The table below lists lattice parameter a and minimum optical phonon frequency for 9 crystals of space group P-6m2 that contain boron, calculated with PET-OMAD-S in UPET.

```
crystal     a (Å)  min. optical phonon at Γ (cm⁻¹)
Cd3Sn3B2C2   3.81                           -54.80
GaAu2Si2B    3.83                          -194.45
TaWBC        3.71                           153.16
InBN2        3.38                          -689.45
Mo2BAs       3.09                           202.49
Cd3Si3B2C2   3.48                          -164.35
Cd3Pb3B2C2   3.94                           -41.49
GaAg2Si2B    3.79                          -148.55
GaCu2Si2B    3.83                          -241.78
```

In this table the minimum optical phonon frequency and the lattice parameter a show no clear relation. Among these crystals the minimum optical phonon frequency is highest for Mo2BAs (202.49 cm⁻¹) and lowest for InBN2 (-689.45 cm⁻¹). For the series GaCu2Si2B -241.78 cm⁻¹, GaAg2Si2B -148.55 cm⁻¹, GaAu2Si2B -194.45 cm⁻¹, with one element changing down a group, the minimum optical phonon frequency is not monotonic.

A remark on the table that follows: imaginary phonon frequencies are recorded as negative numbers. Their presence means that the structure is unstable in the form considered. These results say nothing about whether every crystal listed can be synthesised. Several exist only on paper.